**Crystals that contain silver: density and mean nearest-neighbour distance**

We start from a table of 7 crystals that contain silver. The columns give the density and mean nearest-neighbour distance, which were obtained from MACE-MPA-0 calculations run in MACE. The mean atomic mass needs no calculation of the electronic structure. The formula is enough to give it.

```json
[
  {"crystal": "InAgMo2O8 (I-4)", "density (g/cm³)": 5.79, "mean nearest-neighbour distance (Å)": 1.9115, "mean atomic mass (u)": 45.22},
  {"crystal": "Ti2InAgO6 (I-42m)", "density (g/cm³)": 6.01, "mean nearest-neighbour distance (Å)": 2.0549, "mean atomic mass (u)": 41.44},
  {"crystal": "Co6NiAg (P-6m2)", "density (g/cm³)": 9.14, "mean nearest-neighbour distance (Å)": 2.4896, "mean atomic mass (u)": 65.02},
  {"crystal": "Ni2Cu3Ag (Pm)", "density (g/cm³)": 9.13, "mean nearest-neighbour distance (Å)": 2.5278, "mean atomic mass (u)": 69.32},
  {"crystal": "AgPt (P3m1)", "density (g/cm³)": 15.14, "mean nearest-neighbour distance (Å)": 2.8268, "mean atomic mass (u)": 151.48},
  {"crystal": "Sc2AlAg5 (R-3m)", "density (g/cm³)": 7.36, "mean nearest-neighbour distance (Å)": 2.8388, "mean atomic mass (u)": 82.03},
  {"crystal": "Ca3Ag3SbAsP (P-6)", "density (g/cm³)": 5.51, "mean nearest-neighbour distance (Å)": 2.8536, "mean atomic mass (u)": 74.61}
]
```

If we sort by mean nearest-neighbour distance, Ca3Ag3SbAsP comes out on top with 2.8536 Å and InAgMo2O8 ends up last with 1.9115 Å. In most rows, the mean nearest-neighbour distance is larger when the mean atomic mass is higher. This is a tendency rather than a strict rule. A departure from this is found for AgPt and Ca3Ag3SbAsP. Although the mean atomic mass of AgPt is higher (151.48 u versus 74.61 u), its mean nearest-neighbour distance is smaller (2.8268 Å versus 2.8536 Å).